# Crystals that contain cobalt: calculated maximum atomic spin moment, density of states near the Fermi level and degree of spin polarisation near the Fermi level

The following table reports calculated maximum atomic spin moment, density of states near the Fermi level and degree of spin polarisation near the Fermi level for 9 crystals that contain cobalt, obtained with LDA (VWN) in FLEUR. Structural relaxation had been carried out separately with PBEsol before the properties were computed.

```
crystal,structure,max. spin moment of an atom (μB),DOS within 0.2 eV of the Fermi level (states/eV per atom),degree of spin polarisation (%)
Co2Cu,I4/mcm,1.6,1.15,70.98
Co3PtRh,R3m,1.7,1.33,27.55
FeCoPd,Imm2,2.7,1.15,70.53
CoNiSi,half-Heusler,0.8,1.55,56.63
Al2CoNi3,P4mm,0.4,1.01,27.11
MnCoPdPt,P4mm,3.5,1.03,54.16
Fe2Co3,C2/m,2.3,1.40,7.81
Co2Ni5,Immm,1.6,1.29,74.02
MnCoO3,R-3,2.4,1.12,34.00
```

Within this set, the density of states near the Fermi level and the maximum atomic spin moment show no clear relation to each other. A comparison of Al2CoNi3 and MnCoPdPt reveals a clear difference in maximum atomic spin moment (0.4 μB and 3.5 μB) despite nearly equal values of the density of states near the Fermi level (1.01 states/eV per atom and 1.03 states/eV per atom).